## Calculated mean nearest-neighbour distance, density, density of states near the Fermi level and band gap of crystals that contain oxygen

In Quantum ESPRESSO, with PBE, the mean nearest-neighbour distance, density, density of states near the Fermi level and band gap were calculated for 12 crystals that contain oxygen, and the table reports the results.

```
crystal           structure  mean nearest-neighbour distance (Å)  density (g/cm³)  DOS within 0.2 eV of the Fermi level (states/eV per atom)  band gap (eV)
MgO2               I4_1/amd                                 2.00              2.4                                                      1.726           0.00
LiNiO2                 R-3m                                 2.01              4.7                                                      0.616           0.00
NaLaRu2O6             I-42m                                 2.09              6.4                                                      0.527           0.00
LiLaRu2O6            P4/mmm                                 2.10              6.1                                                      0.679           0.00
Sr3Ni2O5               Immm                                 2.12              5.5                                                      0.458           0.00
RbLaIrO4               I4mm                                 2.15              7.8                                                      0.595           0.00
MgTaO3     cubic perovskite                                 2.17              6.6                                                      0.308           0.00
HfTaO4                 R-3m                                 2.17             11.0                                                      0.881           0.00
BaLaSn2O6               R32                                 2.24              6.7                                                      0.106           0.00
InAgSO                 P3m1                                 2.34              5.6                                                      0.419           0.00
Bi4SbBrO4              C2/m                                 2.52              8.8                                                      0.079           0.00
AgHgO          half-Heusler                                 2.56             10.4                                                      0.259           0.00
```

The highest density in the table belongs to HfTaO4 (11.0 g/cm³), the lowest to MgO2 (2.4 g/cm³). In general, a higher density goes with a larger mean nearest-neighbour distance in this table. The tendency does not hold for RbLaIrO4 and InAgSO. Of the two, RbLaIrO4 has the higher density (7.8 g/cm³ against 5.6 g/cm³), while its mean nearest-neighbour distance is smaller: 2.15 Å against 2.34 Å.